Computed defect formation energy and density of states near the Fermi level of point defects in crystals that contain niobium

This table holds calculated defect formation energy and density of states near the Fermi level for 12 point defects in crystals that contain niobium. The calculations used PBEsol and were run in the unnamed plane-wave code.

| crystal | crystal structure | defect | defect formation energy (eV) | DOS within 0.4 eV of the Fermi level (states/eV per atom) |
|---|---|---|---|---|
| Nb | I4/mmm | Nb interstitial, +1.5% biaxial strain in the (001) plane, cell of 33 atoms | 4.79 | 1.08 |
| NbW3 | P4/mmm | W vacancy (next to 8 W), cell of 31 atoms | 4.87 | 0.57 |
| Nb2CN | Pmm2 | Nb vacancy (next to 4 C and 2 N), cell of 31 atoms | 4.80 | 0.46 |
| TaNbP2 | Imm2 | Nb vacancy, cell of 31 atoms | 5.12 | 0.45 |
| TaNb7As2P6 | Cm | As vacancy (next to 6 Nb), cell of 31 atoms | 3.87 | 0.37 |
| Nb2Si3C5 | P3m1 | C vacancy (site 2 of 5), cell of 39 atoms | 1.49 | 0.37 |
| TiTaNb2C4 | P2/m | Ta-on-Nb antisite (site 2 of 2), cell of 32 atoms | -0.14 | 0.33 |
| Ba2TiNbO6 | P4/mmm | Ti-on-Ba antisite, cell of 30 atoms | 4.01 | 0.31 |
| TaNbSi2C4 | P3m1 | Ta interstitial, cell of 33 atoms | 1.44 | 0.30 |
| Nb2AsC | P6_3/mmc | Nb vacancy, cell of 31 atoms | 3.46 | 0.30 |
| HfTaNb4N6 | Amm2 | Ta-on-Nb antisite (site 1 of 4), cell of 24 atoms | 0.05 | 0.28 |
| NbAsP | C2/m | P-on-As antisite, cell of 36 atoms | -0.27 | 0.17 |

Of the crystals in the table, the Nb vacancy in TaNbP2 has the highest defect formation energy, at 5.12 eV, and the P-on-As antisite in NbAsP has the lowest defect formation energy, at -0.27 eV. The defect formation energy and the density of states near the Fermi level tend to move together in this set: crystals with a higher defect formation energy usually have a higher density of states near the Fermi level. The Nb vacancy in TaNbP2 does not follow this: its defect formation energy is higher than that of the Nb interstitial in Nb (5.12 eV against 4.79 eV), yet its density of states near the Fermi level is lower (0.45 states/eV per atom against 1.08 states/eV per atom). The same kind of exception appears when I compare the Ti-on-Ba antisite in Ba2TiNbO6 with the C vacancy in Nb2Si3C5. The defect formation energy of the Ti-on-Ba antisite in Ba2TiNbO6 is 4.01 eV and that of the C vacancy in Nb2Si3C5 is 1.49 eV, so the Ti-on-Ba antisite in Ba2TiNbO6 has the higher defect formation energy. Even so, the density of states near the Fermi level of the Ti-on-Ba antisite in Ba2TiNbO6 (0.31 states/eV per atom) is lower than that of the C vacancy in Nb2Si3C5 (0.37 states/eV per atom). The Nb interstitial in Nb and the W vacancy in NbW3 have nearly the same defect formation energy (4.79 eV and 4.87 eV) but clearly different values of the density of states near the Fermi level (1.08 states/eV per atom and 0.57 states/eV per atom). All defects here are neutral. Their energies refer to atoms exchanged with the pure elements.